# Crystals that contain phosphorus: bulk modulus, mean nearest-neighbour distance, maximum zone-centre phonon frequency without LO shift and Young's modulus

For 9 crystals that contain phosphorus, the table gives bulk modulus, mean nearest-neighbour distance, maximum zone-centre phonon frequency without LO shift and Young's modulus. The values come from MACE-MPA-0 calculations that I run in MACE.

| crystal | bulk modulus (GPa) | mean nearest-neighbour distance (Å) | max. phonon at Γ, no LO shift (cm⁻¹) | Young's modulus (GPa) |
|---|---|---|---|---|
| Al4Ga2As5P (P3m1) | 79.46 | 2.458 | 389.06 | 90.13 |
| B7Sb3P4 (R3m) | 136.20 | 2.045 | 575.34 | 154.57 |
| Ta3As2P (Imm2) | 202.21 | 2.552 | 360.54 | 308.85 |
| BiPO5 (Cc) | 36.00 | 1.614 | 1143.78 | 61.45 |
| NiSn3P4 (I-42m) | 67.92 | 2.326 | 319.05 | 43.04 |
| In7As2P5 (R3m) | 64.04 | 2.600 | 325.06 | 68.57 |
| Fe4P (Pm-3m) | 147.99 | 2.213 | 640.12 | 157.27 |
| Ga3In3As4P2 (Pm) | 60.08 | 2.492 | 328.48 | 71.65 |
| Al3PN2 (Cmc2_1) | 141.98 | 1.999 | 624.71 | 165.84 |

On the whole, the mean nearest-neighbour distance falls as the maximum zone-centre phonon frequency without LO shift rises: where the maximum zone-centre phonon frequency without LO shift is higher, the mean nearest-neighbour distance tends to be smaller. Against this tendency, Ta3As2P has a higher maximum zone-centre phonon frequency without LO shift than NiSn3P4 (360.54 cm⁻¹ against 319.05 cm⁻¹) and yet a larger mean nearest-neighbour distance (2.552 Å against 2.326 Å). The mean maximum zone-centre phonon frequency without LO shift is 350.79 cm⁻¹ among the crystals that contain arsenic (there are 4) and 660.60 cm⁻¹ among the others. The maximum zone-centre phonon frequency without LO shift ranges from 319.05 cm⁻¹ for NiSn3P4 up to 1143.78 cm⁻¹ for BiPO5.